Crystals that contain nitrogen compared by volume per atom, bulk modulus and density

The table lists 12 crystals that contain nitrogen with their volume per atom, bulk modulus and density. All values come from PET-MAD-S 1.6 calculations run in UPET.

```
crystal        structure  volume per atom (Å³)  bulk modulus (GPa)  density (g/cm³)
TiWN2               Pmm2                 9.864               284.7             10.9
HfNb2MoN4             Cm                10.667               237.3             10.0
Sc5AlN6             C2/m                10.804               205.7              4.3
Al3Ga2InN6            Cm                11.521               189.5              5.0
Zr3Hf2TiN6            Cm                11.601               215.6              9.1
Mg3ZnSi2Sn2N8         C2                12.092               155.2              4.7
SiGe3Sn2N8            C2                12.114               184.9              5.8
GaIn2B3P3N3         P31m                13.146               144.9              4.9
Li2TaNbN2Cl2        P3m1                13.247                68.9              6.1
ZrHfTi2N2             Pm                13.948               178.4              7.8
ZrHfN2               R3m                15.015               183.1              8.2
Sn2NClF4            Pmmm                20.015                77.8              3.8
```

- In the table, TiWN2 has the highest bulk modulus. That value is 284.7 GPa. At the other end sits Li2TaNbN2Cl2, with 68.9 GPa.
- Put the volume per atom next to the bulk modulus. Where the volume per atom is larger, the bulk modulus is mostly lower.
- ZrHfN2 and GaIn2B3P3N3 break the pattern. The volume per atom of ZrHfN2 is larger: 15.015 Å³ against 13.146 Å³. But its bulk modulus is higher: 183.1 GPa against 144.9 GPa.